Band gap and density for crystals that contain phosphorus

This table holds calculated band gap and density for 12 crystals that contain phosphorus. The method is r2SCAN, and the program is VASP 6.6.1.

| crystal | structure | band gap (eV) | density (g/cm³) |
|---|---|---|---|
| Cs2PbPBr | Cmmm | 0.000 | 4.45 |
| In3AsPN | Imm2 | 0.000 | 5.66 |
| In2BAsP2 | I-4m2 | 0.240 | 4.93 |
| Ga3In2As4P | R3m | 0.383 | 5.22 |
| In2AsP | Ima2 | 0.505 | 5.14 |
| B2SbP | P3m1 | 0.510 | 4.89 |
| B2SbP | R3m | 0.517 | 4.88 |
| FePI | Pmn2_1 | 0.629 | 6.49 |
| AlGeP | P3m1 | 0.982 | 3.39 |
| Al4AsP3 | I-42m | 1.745 | 2.72 |
| Na3PN2O6 | Imm2 | 2.713 | 2.24 |
| AlPS4 | I-4 | 2.785 | 2.27 |

By and large, the crystals with the larger band gap are those with the lower density. Against this tendency, the band gap of FePI exceeds that of Cs2PbPBr (0.629 eV against 0.000 eV), while its density is higher: 6.49 g/cm³ against 4.45 g/cm³. For the 3 crystals that contain aluminium, the mean band gap comes to 1.837 eV. The remaining crystals give 0.611 eV.